### Results for crystals that contain potassium: elastic constant C13 and mean nearest-neighbour distance

We calculated the elastic constant C13 and mean nearest-neighbour distance of 8 crystals that contain potassium with PET-MAD-S 1.6. The runs were done in UPET. The table below collects the results.

| crystal | C13 (GPa) | mean nearest-neighbour distance (Å) |
|---|---|---|
| KBiF6 (P4_2/mcm) | 16.80 | 2.078 |
| KTiCuN2 (P-4m2) | 27.89 | 2.178 |
| KHfPBr2 (P-6m2) | 16.46 | 2.727 |
| KNaGa3 (I4/mmm) | 14.50 | 2.828 |
| K2PbBr6 (P4/mnc) | 8.78 | 2.884 |
| K2Mg2SbP (P3m1) | 5.97 | 2.904 |
| K5ICl4 (P4/mmm) | 5.04 | 3.210 |
| KTlI2 (P-3m1) | 10.58 | 3.534 |

The mean nearest-neighbour distance spans from 2.078 Å for KBiF6 to 3.534 Å for KTlI2. A higher elastic constant C13 usually goes with a smaller mean nearest-neighbour distance in this set. Compare KTlI2 with K2Mg2SbP. The elastic constant C13 is higher for KTlI2 (10.58 GPa against 5.97 GPa). The mean nearest-neighbour distance is larger for KTlI2 (3.534 Å against 2.904 Å).